## Poisson's ratio, linear thermal expansion coefficient at 300 K, Grüneisen parameter and band gap for a set of crystals of space group Pm-3m that contain tellurium

For 7 crystals of space group Pm-3m that contain tellurium, the Poisson's ratio, linear thermal expansion coefficient at 300 K, Grüneisen parameter and band gap were calculated with PBEsol, using Quantum ESPRESSO 7.5. The values are collected below.

| crystal | Poisson's ratio | linear thermal expansion at 300 K (×10⁻⁶/K) | Grüneisen parameter at 300 K | band gap (eV) |
|---|---|---|---|---|
| Ca4TeS3 | 0.2272 | 16.39 | 1.677 | 1.9 |
| Sr4TeS3 | 0.2351 | 15.91 | 1.633 | 2.0 |
| Sr3CaTe4 | 0.2452 | 15.73 | 1.495 | 1.5 |
| SnPb3Te4 | 0.2456 | 21.48 | 2.408 | 0.0 |
| Ba4TeS3 | 0.2649 | 15.34 | 1.663 | 1.7 |
| SrPb3Te4 | 0.2715 | 21.92 | 2.347 | 0.8 |
| La4PTe3 | 0.2954 | 12.14 | 1.860 | 0.0 |

- Down the group, the band gap goes up at some steps and down at others: Ca4TeS3 1.9 eV, Sr4TeS3 2.0 eV, Ba4TeS3 1.7 eV.
- Sorting by band gap roughly sorts by Poisson's ratio as well, but in the opposite direction.
- One case against the tendency: SrPb3Te4 has a band gap of 0.8 eV and SnPb3Te4 one of 0.0 eV, but the Poisson's ratio of SrPb3Te4 (0.2715) is higher than that of SnPb3Te4 (0.2456).
- The mean band gap is 1.9 eV for the 3 crystals that contain sulfur and 0.6 eV for those that do not.